We begin with a table of 6 films that contain aluminium. It shows the electron affinity and minimum direct gap of each crystal, calculated in VASP 6.6.1 with optB86b-vdW. Before these calculations were made, the structures were relaxed with r2SCAN.

```json
[
  {"crystal": "AlN(10-10)", "crystal structure": "wurtzite", "film": "8.1 Å", "electron affinity (eV)": 3.246, "minimum direct gap (eV)": 2.60},
  {"crystal": "AlGaPN(11-20)", "crystal structure": "P3m1", "film": "3.5 Å", "electron affinity (eV)": 3.216, "minimum direct gap (eV)": 2.47},
  {"crystal": "GaAlN2(11-20)", "crystal structure": "R3m", "film": "9.4 Å", "electron affinity (eV)": 3.791, "minimum direct gap (eV)": 2.12},
  {"crystal": "AlGa2As3(11-20)", "crystal structure": "P3m1", "film": "10.0 Å", "electron affinity (eV)": 4.381, "minimum direct gap (eV)": 1.19},
  {"crystal": "Al2BAsP2(100)", "crystal structure": "I-4m2", "film": "7.3 Å", "electron affinity (eV)": 4.872, "minimum direct gap (eV)": 0.83},
  {"crystal": "AlInP2(100)", "crystal structure": "P-4m2", "film": "6.0 Å", "electron affinity (eV)": 4.946, "minimum direct gap (eV)": 0.77}
]
```

When we compare minimum direct gap and electron affinity, we find that they tend to move in opposite directions: a larger minimum direct gap mostly goes with a smaller electron affinity. The tendency does not hold for every pair. Compare AlN(10-10) and AlGaPN(11-20): AlN(10-10) has the larger minimum direct gap (2.60 eV against 2.47 eV), while its electron affinity is larger (3.246 eV against 3.216 eV). It is useful to divide the table into two groups. For the 3 crystals that contain nitrogen, the mean electron affinity is 3.418 eV. For the other crystals it is 4.733 eV.